Table of density and volume per atom for crystals that contain nitrogen

We use the unnamed code to calculate, with PBE, the density and volume per atom of 14 crystals that contain nitrogen. The table collects the results. Unlike the other columns, the mean atomic mass is not a calculated result but follows from the formula.

```
crystal  structure  density (g/cm³)  mean atomic mass (u)  volume per atom (Å³)
Sr4AuN3     P4/mmm             4.88                  73.7                  25.1
Ge3N         Fm-3m             6.20                  58.0                  15.5
Nb2MoN3      P-62m             8.39                  54.0                  10.7
MnFe2N2      P-3m1             7.34                  38.9                   8.8
YAl3N4          P1             3.85                  28.2                  12.2
ZnSi3N        Pmmm             2.92                  32.7                  18.6
Y3NbN4        P6mm             3.20                  52.0                  26.9
TaN          P-6m2            14.82                  97.5                  10.9
ZrAl3N4     P4/mmm             4.86                  28.5                   9.8
MgSn2N2       R-3m             5.31                  57.9                  18.1
Ga4As3N     I4/mmm             6.09                  64.7                  17.6
Al4N3           P1             3.01                  21.4                  11.8
AlB2N3      I4/mmm             3.74                  15.1                   6.7
YN            I4mm             5.79                  51.5                  14.8
```

On the whole, the crystals with the higher mean atomic mass also have the higher density. The tendency fails for Sr4AuN3 against MnFe2N2: the mean atomic mass of Sr4AuN3 is higher (73.7 u versus 38.9 u), and still its density is lower (4.88 g/cm³ versus 7.34 g/cm³). Density divides the mean atomic mass by the volume per atom. For Sr4AuN3 the volume is 25.1 Å³, for MnFe2N2 it is 8.8 Å³. This larger volume is why Sr4AuN3 is the less dense of the two, even with its heavier atoms. We find the highest density for TaN, at 14.82 g/cm³, and the lowest density for ZnSi3N, at 2.92 g/cm³.